Calculated with Stillinger-Weber in LAMMPS 22 Jul 2025, the Young's moduli of 10 crystals of space group R3m are collected in the table below. The mean atomic mass comes from the chemical formula, not from the calculations.

```
crystal	mean atomic mass (u)	Young's modulus (GPa)
Zn4HgSeS4	67	76.55
Zn3Cd2TeS4	68	91.99
Zn5Hg2SeS6	71	70.46
Cd4HgS5	81	93.94
Zn2TeSe	84	86.20
Cd5TeSeS3	86	81.30
ZnCd4Te3Se2	106	62.40
Cd2TeSe	108	62.26
Cd4HgTe3Se2	119	56.60
Hg2TeSe	152	43.19
```

Where the mean atomic mass is higher, the Young's modulus is usually lower. The tendency fails for Cd4HgS5 and Zn4HgSeS4. Although Cd4HgS5 has the higher mean atomic mass, 81 u against 67 u, its Young's modulus of 93.94 GPa is higher than the 76.55 GPa of Zn4HgSeS4.

The comparison of Zn2TeSe with Zn5Hg2SeS6 gives one more exception. Although Zn2TeSe has the higher mean atomic mass (84 u against 71 u), its Young's modulus is higher than that of Zn5Hg2SeS6 (86.20 GPa against 70.46 GPa). In the series Zn2TeSe 86.20 GPa, Cd2TeSe 62.26 GPa, Hg2TeSe 43.19 GPa, one element moves down a group, and the Young's modulus falls at each step.